Calculated density of states near the Fermi level, maximum shift of a host atom, defect formation energy and outward shift of the neighbours for point defects in crystals that contain antimony

The table lists the density of states near the Fermi level, maximum shift of a host atom, defect formation energy and outward shift of the neighbours of 7 point defects in crystals that contain antimony, all calculated with PBEsol in the unnamed plane-wave code.

| crystal | crystal structure | defect | DOS within 0.4 eV of the Fermi level (states/eV per atom) | max. shift of a host atom (Å) | defect formation energy (eV) | mean outward shift of neighbours (Å) |
|---|---|---|---|---|---|---|
| Ga4Sb3As | P-43m | Sb-on-Ga antisite, cell of 32 atoms | 0.1 | 0.471 | 1.7 | 0.25 |
| GaBSb2 | R3m | Sb vacancy (next to 1 B and 3 Ga), cell of 27 atoms | 0.2 | 0.705 | 1.0 | −0.43 |
| In4AgSbSe8 | R3m | Se vacancy (next to 1 Ag and 3 In), cell of 27 atoms | 0.2 | 0.854 | 2.2 | 0.42 |
| CoSbS | Pmn2_1 | Sb-on-Co antisite, cell of 24 atoms | 0.4 | 0.357 | 3.8 | 0.28 |
| CaHfAg2Sb4 | P4mm | Sb vacancy (next to 2 Ca, 2 Hf and 6 Sb), cell of 31 atoms | 0.4 | 0.173 | 0.5 | −0.06 |
| InBiSbAs | R3m | As-on-Bi antisite, cell of 28 atoms | 0.5 | 0.259 | 0.0 | −0.22 |
| Nb6BiSb | Pm-3 | Nb-on-Bi antisite, cell of 32 atoms | 0.8 | 0.043 | 0.2 | −0.04 |

The density of states near the Fermi level ranges from 0.1 states/eV per atom for the Sb-on-Ga antisite in Ga4Sb3As to 0.8 states/eV per atom for the Nb-on-Bi antisite in Nb6BiSb. On the whole, the crystals with the larger maximum shift of a host atom have the lower density of states near the Fermi level. The Se vacancy in In4AgSbSe8 and the Sb-on-Ga antisite in Ga4Sb3As break the tendency. The maximum shift of a host atom is larger for the Se vacancy in In4AgSbSe8 (0.854 Å, against 0.471 Å), while the density of states near the Fermi level is higher for the Se vacancy in In4AgSbSe8 (0.2 states/eV per atom, against 0.1 states/eV per atom).

All defects here carry no charge. We compute their energies for atoms exchanged with the pure elements.